For 8 crystals that contain scandium, the band gaps below were calculated with PBE in GPAW 26.7.0. Before these calculations, the crystal structures were relaxed with PBEsol. Unlike the other columns, the mean atomic mass comes from the formula, not from the calculations.

```
crystal,structure,band gap (eV),mean atomic mass (u)
ScGeSbTe4,P2,0.0,107
Cs2LiScCl6,R-3m,3.9,53
YSc4In3N8,Pm,1.2,45
ScN,rock salt,0.0,29
YSc4AlN6,P4mm,0.0,32
ScTlSeS,P2/m,0.4,90
ScAl2InN4,P3m1,1.6,34
ScTlTe2,P4/mmm,0.0,126
```

Sorting by band gap does not sort the crystals by mean atomic mass in any clear way. Band gaps from PBE usually fall below measured ones. Whether all these crystals can be made is not shown by such calculations, and some of them exist only on paper.